Density of states near the Fermi level, degree of spin polarisation near the Fermi level and net spin moment per atom of crystals that contain cobalt

This table holds calculated values of the density of states near the Fermi level, degree of spin polarisation near the Fermi level and net spin moment per atom for 10 crystals that contain cobalt. The calculations were done in the unnamed plane-wave code at the r2SCAN level.

```
crystal     structure  DOS within 0.2 eV of the Fermi level (states/eV per atom)  degree of spin polarisation (%)  net moment per atom (μB)
TiNbCo4         F-43m                                                        1.1                             30.2                      0.89
Co3Ge2          P-6m2                                                        1.0                             58.2                      0.61
CoPt          WC type                                                        0.9                             64.4                      1.16
Fe2CoNi2         I4mm                                                        0.8                             67.5                      1.87
TiCo6AgC2      P4/mmm                                                        0.5                             18.1                      0.59
CoCu3      Cu3Au type                                                        0.4                             41.0                      0.43
CoMoSi4          Cmmm                                                        0.4                             11.3                      0.33
TiCo2Ge       Heusler                                                        0.2                             99.9                      0.50
LaCoO3           R-3c                                                        0.2                             34.8                      0.39
MgCd2CoO4        P3m1                                                        0.1                             91.1                      0.38
```

TiNbCo4 has the highest density of states near the Fermi level of the table, 1.1 states/eV per atom. At the other end is MgCd2CoO4, with 0.1 states/eV per atom. Crystals with a higher density of states near the Fermi level mostly have a larger net spin moment per atom as well, although this is a tendency rather than a strict rule. Compare TiNbCo4 with Fe2CoNi2. Although the density of states near the Fermi level of TiNbCo4 (1.1 states/eV per atom) is higher than that of Fe2CoNi2 (0.8 states/eV per atom), the net spin moment per atom of TiNbCo4 (0.89 μB) is smaller than that of Fe2CoNi2 (1.87 μB).